**Table of minimum direct gap, mean nearest-neighbour distance and formation energy, crystals of four elements**

Listed here are 10 crystals of four elements together with their minimum direct gap, mean nearest-neighbour distance and formation energy, each calculated with r2SCAN in VASP.

| crystal | structure | minimum direct gap (eV) | mean nearest-neighbour distance (Å) | formation energy (eV/atom) |
|---|---|---|---|---|
| CsPbI2Br | Pmmm | 2.7 | 3.319 | -1.3853 |
| Sn2Pb3Te4Se | R3m | 0.5 | 3.171 | -0.4411 |
| AlGa2As2P | P3m1 | 1.5 | 2.409 | -0.5422 |
| CdSiAsP | I2_12_12_1 | 1.5 | 2.367 | -0.2367 |
| ScGaIn2N4 | R-3m | 1.7 | 2.237 | -0.5290 |
| Li2NbBiO6 | Fm-3m | 1.5 | 2.144 | -1.8543 |
| Zr2SnPbO6 | Pmm2 | 2.0 | 2.120 | -2.7060 |
| KTi2BiO6 | Fm-3m | 2.1 | 2.110 | -2.6007 |
| ZrTiPb2O6 | Pmm2 | 2.7 | 2.039 | -2.6629 |
| Zn4SiSnO8 | I-4 | 2.4 | 1.836 | -1.9122 |

There is a general tendency for the mean nearest-neighbour distance to be larger in crystals whose formation energy is higher. CdSiAsP and CsPbI2Br run against this tendency. CdSiAsP has the higher formation energy of the two (-0.2367 eV/atom against -1.3853 eV/atom), yet its mean nearest-neighbour distance is smaller (2.367 Å against 3.319 Å). The same departure is seen for Zn4SiSnO8 relative to Zr2SnPbO6. Although Zn4SiSnO8 has the higher formation energy (-1.9122 eV/atom against -2.7060 eV/atom for Zr2SnPbO6), its mean nearest-neighbour distance, 1.836 Å, is smaller than that of Zr2SnPbO6, which is 2.120 Å. Averaged over the 5 crystals that contain oxygen, the formation energy is -2.3472 eV/atom. For the others the average is -0.6269 eV/atom. Of the crystals in the table, CdSiAsP has the highest formation energy (-0.2367 eV/atom) and Zr2SnPbO6 the lowest (-2.7060 eV/atom).